### Results for films that contain manganese: surface energy and mean nearest-neighbour distance

For 8 films that contain manganese, the surface energy and mean nearest-neighbour distance were calculated with SevenNet-l3i5, using SevenNet. The results are collected in the following table.

| crystal | crystal structure | film | surface energy (J/m²) | mean nearest-neighbour distance (Å) |
|---|---|---|---|---|
| MnCdS2(100) | Pmn2_1 | 4.1 Å | 0.3 | 2.373 |
| NaMnP(100) | P4/nmm | 3.8 Å | 0.9 | 2.397 |
| MnFeGe2(100) | P2_1 | 13.9 Å | 1.2 | 2.400 |
| MnCoNiPt(110) | Pmm2 | 4.3 Å | 1.5 | 2.404 |
| VMn2Al(110) | Heusler | 4.1 Å | 2.2 | 2.438 |
| Mn2CoIrGe2(11-20) | P-6m2 | 8.3 Å | 1.5 | 2.453 |
| Mn2As(001) | P4/nmm | 12.6 Å | 1.2 | 2.456 |
| YMnSi(100) | P4/nmm | 9.7 Å | 1.6 | 2.486 |

Of all the crystals listed, YMnSi(100) had the largest mean nearest-neighbour distance and MnCdS2(100) the smallest. In most cases, a crystal with a larger mean nearest-neighbour distance than another also had a higher surface energy. This did not hold for Mn2As(001) and MnCoNiPt(110). The mean nearest-neighbour distance of Mn2As(001) was larger (2.456 Å against 2.404 Å), while its surface energy was lower (1.2 J/m² against 1.5 J/m²).